The data set covers 8 crystals of two elements. Their volume per atom, density and band gap are computed values, from r2SCAN+D3(BJ) calculations run in the unnamed code. Mean atomic masses are included for reference and are derived from the formulae, not from the calculations.

| crystal | structure | mean atomic mass (u) | volume per atom (Å³) | density (g/cm³) | band gap (eV) |
|---|---|---|---|---|---|
| VN | rock salt | 32.5 | 8.51 | 6.3 | 0.0 |
| IrO2 | rutile | 74.7 | 10.55 | 11.8 | 0.0 |
| W2N3 | P6_3/mmc | 81.9 | 11.12 | 12.2 | 0.0 |
| ZnS | wurtzite | 48.7 | 19.29 | 4.2 | 2.8 |
| TaS2 | R3m | 81.7 | 19.41 | 7.0 | 0.0 |
| GaIn | Cmmm | 92.3 | 21.68 | 7.1 | 0.0 |
| Te2C | R-3c | 89.1 | 34.64 | 4.3 | 1.2 |
| InBi | zinc blende | 161.9 | 37.91 | 7.1 | 0.0 |

There is a broad tendency for a larger volume per atom to go with a higher mean atomic mass. The trend does not hold for ZnS and IrO2. Although ZnS has the larger volume per atom of the two (19.29 Å³ versus 10.55 Å³), its mean atomic mass of 48.7 u is lower than that of IrO2 (74.7 u).